## Calculated values of bulk modulus and Poisson's ratio across crystals that contain indium

We compute the bulk modulus and Poisson's ratio of 17 crystals that contain indium with LDA, using GPAW, and collect the results in the table below.

\begin{tabular}{lrrr}
\hline
crystal & structure & bulk modulus (GPa) & Poisson's ratio \\
\hline
Sc3InC & Pm-3m & 113.6 & 0.180 \\
Ti3InC & Pm-3m & 171.8 & 0.252 \\
CaIn & CsCl type & 43.5 & 0.261 \\
Ga3InSb4 & P-43m & 53.9 & 0.272 \\
GaInP2 & P-4m2 & 81.2 & 0.280 \\
GaInAs2 & P3m1 & 66.3 & 0.285 \\
In3Sb2P & Imm2 & 53.5 & 0.294 \\
In3AsP2 & Imm2 & 68.6 & 0.294 \\
In3As2P & C2 & 64.3 & 0.298 \\
In2AsP & P3m1 & 65.7 & 0.298 \\
InAs & wurtzite & 61.2 & 0.303 \\
AlInBi2 & P-4m2 & 42.9 & 0.310 \\
Li2InAg & F-43m & 58.8 & 0.324 \\
Li2GaInTe4 & I-4 & 30.8 & 0.326 \\
Li2InAu & F-43m & 71.2 & 0.348 \\
InPt3 & Cu3Au type & 244.0 & 0.357 \\
InNi & CsCl type & 155.4 & 0.360 \\
\hline
\end{tabular}

Across the table, the Poisson's ratio gives no clear indication of the bulk modulus. The 3 crystals that contain lithium have a mean Poisson's ratio of 0.333, and the remaining ones a mean Poisson's ratio of 0.289. With 0.360, InNi reaches the highest Poisson's ratio of the set. Sc3InC marks the other end with 0.180. Although the Poisson's ratio of InPt3 (0.357) is close to that of InNi (0.360), their bulk modulus differs clearly, at 244.0 GPa and 155.4 GPa.